**Survey of crystals that contain zirconium: minimum direct gap and formation energy**

For 12 crystals that contain zirconium, the minimum direct gap and formation energy were calculated with PBEsol, using GPAW 26.7.0. The table collects the results.

| crystal | structure | minimum direct gap (eV) | formation energy (eV/atom) |
|---|---|---|---|
| ZrSiO4 | Cmc2_1 | 5.0 | -3.005 |
| ZrCdF6 | R-3m | 4.4 | -2.661 |
| ZrTi2O6 | C222 | 3.8 | -3.047 |
| KScZr2O6 | I-42m | 3.2 | -3.128 |
| CaSc2ZrO6 | R32 | 3.1 | -3.328 |
| MgZrAl2O6 | P4/mmm | 2.6 | -2.724 |
| Zr2HfGeO8 | Amm2 | 2.6 | -2.972 |
| ZrSnPb2O6 | Pm | 2.6 | -2.009 |
| PbZrO3 | P4mm | 2.6 | -2.535 |
| ZrHf2TiO8 | P2/m | 2.4 | -3.371 |
| ZrSiGe2O8 | Cmmm | 2.1 | -2.336 |
| Zr2HfTiO8 | P2/m | 1.8 | -3.322 |

Of all entries, ZrSiO4 shows the largest minimum direct gap and Zr2HfTiO8 the smallest minimum direct gap. For these crystals, the formation energy and the minimum direct gap appear unrelated. Whether every crystal here can actually be made is not answered by these calculations. Some are known only on paper.